**Crystals that contain tungsten: shear modulus, formation energy, Debye temperature and bulk modulus**

We calculated the shear modulus, formation energy, Debye temperature and bulk modulus of 10 crystals that contain tungsten. The method was PET-OMat-S, and the program was UPET.

```
crystal    structure  shear modulus (GPa)  formation energy (eV/atom)  elastic Debye temperature (K)  bulk modulus (GPa)
W5Mo3N8         C2/m               205.33                       −0.35                         597.52              377.51
TaW2N3           R32               165.86                       −0.57                         495.96              345.40
CrW3Mo2N6         R3               216.89                       −0.39                         644.64              333.63
TaW4Mo3           Pm                90.96                        0.10                         321.94              258.05
TiWC          Pna2_1               102.64                       −0.48                         443.66              245.12
FeW3           Fm-3m                80.74                        0.22                         296.79              241.19
WMoSi2Ge2       Cmm2               138.33                       −0.18                         522.86              182.52
Zr2HfWSi4         Pm                97.66                       −0.64                         446.30              157.75
W2Mo4Si3          C2                40.64                        0.35                         278.96              146.58
Rb2WCl6        Fm-3m                 5.03                       −1.57                         128.76               11.73
```

The shear modulus generally increases with the Debye temperature. This holds for most, though not necessarily all, of the crystals. Compare WMoSi2Ge2 with TaW2N3. The Debye temperature is 522.86 K for WMoSi2Ge2 and 495.96 K for TaW2N3. The shear modulus, however, is 138.33 GPa for WMoSi2Ge2 and 165.86 GPa for TaW2N3, so that of WMoSi2Ge2 is lower.